**Crystals of space group I422 that contain tin: band gap, formation energy and lattice parameter a**

Listed here are 8 crystals of space group I422 that contain tin together with their band gap, formation energy and lattice parameter a, each obtained from an r2SCAN calculation in VASP.

\begin{tabular}{lrrr}
\hline
crystal & band gap (eV) & formation energy (eV/atom) & a (Å) \\
\hline
CsLiSn4Cl10 & 3.3 & -1.35 & 7.95 \\
KLiSn4Cl10 & 3.3 & -1.34 & 7.87 \\
NaLiSn4Cl10 & 3.1 & -1.29 & 7.89 \\
KLiSn4Br10 & 2.6 & -1.16 & 8.26 \\
KLiSn4I10 & 1.7 & -0.87 & 8.84 \\
SrCaPd8Sn4 & 0.0 & -0.68 & 8.11 \\
SrCaNi8Sn4 & 0.0 & -0.31 & 7.75 \\
SrCaCo8Sn4 & 0.0 & -0.08 & 8.08 \\
\hline
\end{tabular}

The formation energy ranges from -1.35 eV/atom for CsLiSn4Cl10 to -0.08 eV/atom for SrCaCo8Sn4. Taken as a whole, the table shows a tendency for the formation energy to be lower in crystals whose band gap is larger. Moving one element down its group gives the series KLiSn4Cl10 -1.34 eV/atom, KLiSn4Br10 -1.16 eV/atom, KLiSn4I10 -0.87 eV/atom, and along it the formation energy grows with each step.